## Table: effective electron mass and minimum direct gap of crystals that contain potassium

Here you find 12 crystals that contain potassium, each with its effective electron mass and minimum direct gap. These numbers come from PBE calculations run in CP2K. The structures used here come from an earlier relaxation with PBEsol.

\begin{tabular}{lrr}
\hline
crystal & electron mass (mₑ) & minimum direct gap (eV) \\
\hline
K2NbSbO6 (Pmm2) & 0.230 & 1.4 \\
KInS2 (I-42d) & 0.330 & 2.0 \\
K2PdC2 (P-3m1) & 0.364 & 1.4 \\
KTaO3 (cubic perovskite) & 0.404 & 2.9 \\
KLaZrHfO6 (F-43m) & 0.458 & 2.9 \\
KLuHf2O6 (Pmm2) & 0.555 & 4.4 \\
KLiNb2Se4 (P-3m1) & 0.778 & 1.3 \\
KLaNbBiO6 (F-43m) & 0.800 & 1.7 \\
KLiBi2O6 (R3) & 0.884 & 0.3 \\
KScTi2O6 (I-42m) & 1.258 & 2.0 \\
KTi2BiO6 (Amm2) & 1.378 & 2.8 \\
KLaC2O6 (C2/m) & 1.414 & 4.4 \\
\hline
\end{tabular}

Splitting the table helps here: the 3 crystals that contain niobium have an average minimum direct gap of 1.5 eV, the other crystals one of 2.6 eV. Knowing the effective electron mass of a crystal here does not tell you much about its minimum direct gap.